## Table of maximum zone-centre phonon frequency without LO shift, minimum optical phonon frequency and volume per atom for crystals of space group P-3m1

Calculated maximum zone-centre phonon frequency without LO shift, minimum optical phonon frequency and volume per atom of 7 crystals of space group P-3m1. Method r2SCAN, program VASP.

```
crystal   max. phonon at Γ, no LO shift (cm⁻¹)  min. optical phonon at Γ (cm⁻¹)  volume per atom (Å³)
NbMoN2                                   574.6                           189.79                 10.52
CaMg2N2                                  521.0                           190.57                 13.08
KIrS2                                    347.2                           102.94                 20.40
CaMn2Sb2                                 213.5                            64.53                 26.48
Pb3Se2S                                  202.4                            32.62                 28.51
Mg2CdBi2                                 207.1                            48.37                 28.73
CsRbBr2                                   90.2                            48.22                 45.02
```

Where volume per atom is larger, maximum zone-centre phonon frequency without LO shift is mostly lower. Mg2CdBi2 and Pb3Se2S go against this. Mg2CdBi2 has the larger volume per atom (28.73 Å³ against 28.51 Å³) but a higher maximum zone-centre phonon frequency without LO shift (207.1 cm⁻¹ against 202.4 cm⁻¹). The largest volume per atom belongs to CsRbBr2 at 45.02 Å³, the smallest volume per atom to NbMoN2 at 10.52 Å³.